**Results for point defects in crystals that contain chlorine: maximum gap near the Fermi level and maximum atomic spin moment**

This table collects calculated maximum gap near the Fermi level and maximum atomic spin moment for 7 point defects in crystals that contain chlorine. The calculations used HSE06 and were carried out in the unnamed code. The crystal structures were relaxed with PBEsol before these calculations.

\begin{tabular}{lrrrr}
\hline
crystal & crystal structure & defect & max. gap near the Fermi level (eV) & max. spin moment of an atom (μB) \\
\hline
Na6MnCl8 & Fm-3m & Cl vacancy (6-fold site), cell of 29 atoms & 3.276 & 4.49 \\
Cs3Rb3IBr2Cl3 & Cmm2 & Se-doped, cell of 36 atoms & 3.080 & 0.76 \\
Cd2H2BrClO2 & P3m1 & 11.1\% S & 2.135 & 0.48 \\
Na6BrCl5 & C2/m & Na vacancy (next to 1 Br and 5 Cl), cell of 35 atoms & 5.989 & 0.31 \\
Na3Ag2Cl5 & Immm & Ag vacancy, cell of 29 atoms & 3.610 & 0.18 \\
CdHClO & P6\_3mc & Cd vacancy, cell of 31 atoms & 3.416 & 0.16 \\
Cs5RbCl6 & P-3m1 & Cs vacancy (site 1 of 3), cell of 35 atoms & 6.199 & 0.14 \\
\hline
\end{tabular}

The largest and smallest values of maximum gap near the Fermi level are found for the Cs vacancy in Cs5RbCl6 (6.199 eV) and Cd2H2BrClO2 with 11.1% S (2.135 eV) respectively. As a rule, the maximum gap near the Fermi level falls as the maximum atomic spin moment rises, although individual crystals deviate.

Compare the Cl vacancy in Na6MnCl8 and Cd2H2BrClO2 with 11.1% S: the maximum atomic spin moment is 4.49 μB for the Cl vacancy in Na6MnCl8 and 0.48 μB for Cd2H2BrClO2 with 11.1% S, so the Cl vacancy in Na6MnCl8 has the larger maximum atomic spin moment. Its maximum gap near the Fermi level is nevertheless larger, at 3.276 eV against 2.135 eV. A further case concerns the Na vacancy in Na6BrCl5 and the Cd vacancy in CdHClO. Here the Na vacancy in Na6BrCl5 has the larger maximum atomic spin moment, 0.31 μB against 0.16 μB for the Cd vacancy in CdHClO, and its maximum gap near the Fermi level (5.989 eV) is still larger than that of the Cd vacancy in CdHClO (3.416 eV).